Computed band gaps of crystals of four elements

Here we list band gaps for 21 crystals of four elements. The calculations used r2SCAN+D3(BJ) and were run in GPAW. The structures used here come from an earlier relaxation with r2SCAN. Unlike the other values, the mean atomic mass does not come from the calculations. It is fixed by the formula.

```
crystal,structure,mean atomic mass (u),band gap (eV)
GeSnSeS3,Ima2,61.08,0.36
ZnCu2PbS4,Pmn2_1,65.99,0.00
Cu2HgSiTe4,I-42m,108.27,0.34
Al2TeSeS,Cc,58.52,3.03
Si2GeSnO8,C2,31.29,4.17
LaLuSi2O7,C2,43.82,5.30
AlGaAg2S4,I-4,55.09,2.03
Ga4Sb2AsP,Pm,78.54,0.00
NaAgGeS3,P2_1,49.95,1.84
KAgGeS3,P2_1,52.63,2.35
Al2InBi2As,Cm,110.28,0.00
GaInAsP,Pmc2_1,72.61,0.98
GaAgHg2S4,I-42m,88.38,0.58
InBSbP,P3m1,69.59,0.00
Mg2AlAuTe4,I-42m,97.87,1.68
AlIn5As4P2,Pmm2,80.23,0.67
In6SbAs3P2,P3m1,91.45,0.00
Au2HgSiTe4,I-42m,141.63,0.00
Al2InSbAs2,Imm2,73.40,0.90
Zn2CdHg3Te6,Cm,134.21,0.49
Al2GaAsP2,I-4m2,43.43,1.87
```

The mean atomic mass is almost equal for LaLuSi2O7 and Al2GaAsP2, at 43.82 u and 43.43 u. The band gap is not: 5.30 eV for LaLuSi2O7, 1.87 eV for Al2GaAsP2. The table shows a trend. Where the mean atomic mass is higher, the band gap is mostly smaller. One exception is Mg2AlAuTe4. It has a higher mean atomic mass than ZnCu2PbS4 (97.87 u against 65.99 u), but its band gap is larger (1.68 eV against 0.00 eV). The 4 crystals that contain silicon have a mean band gap of 2.45 eV. The others have a mean of 0.99 eV. The calculations cannot tell whether each crystal can be made. Some of them are known only from calculations.